**A table of Poisson's ratio, elastic constant C44 and elastic constant C12 for crystals of four elements**

Below you will find 6 crystals of four elements. Their Poisson's ratio, elastic constant C44 and elastic constant C12 were calculated with PET-OMAD-S, and UPET was the program used.

```json
[
  {"crystal": "HfTi2CN2", "structure": "I4/mmm", "Poisson's ratio": 0.23, "C44 (GPa)": 135.3, "C12 (GPa)": 182.3},
  {"crystal": "ZnHgSiS4", "structure": "I-4", "Poisson's ratio": 0.27, "C44 (GPa)": 23.6, "C12 (GPa)": 47.5},
  {"crystal": "Cu2Ag2TeSe", "structure": "P4mm", "Poisson's ratio": 0.46, "C44 (GPa)": 0.7, "C12 (GPa)": 53.2},
  {"crystal": "BaSrAsI", "structure": "R3m", "Poisson's ratio": 0.26, "C44 (GPa)": 15.4, "C12 (GPa)": 14.1},
  {"crystal": "ZrHf2C2N", "structure": "P-3m1", "Poisson's ratio": 0.22, "C44 (GPa)": 183.4, "C12 (GPa)": 124.3},
  {"crystal": "Mg6Te2SeS3", "structure": "P31m", "Poisson's ratio": 0.37, "C44 (GPa)": 10.4, "C12 (GPa)": 37.9}
]
```

One trend stands out: when the Poisson's ratio is higher, the elastic constant C44 is in most cases lower. Exceptions do occur, such as ZnHgSiS4 compared with BaSrAsI. With 0.27 against 0.26, ZnHgSiS4 has the higher Poisson's ratio, but its elastic constant C44 (23.6 GPa) is higher than that of BaSrAsI (15.4 GPa). A quick scan shows that the Poisson's ratio ranges from 0.22 for ZrHf2C2N up to 0.46 for Cu2Ag2TeSe.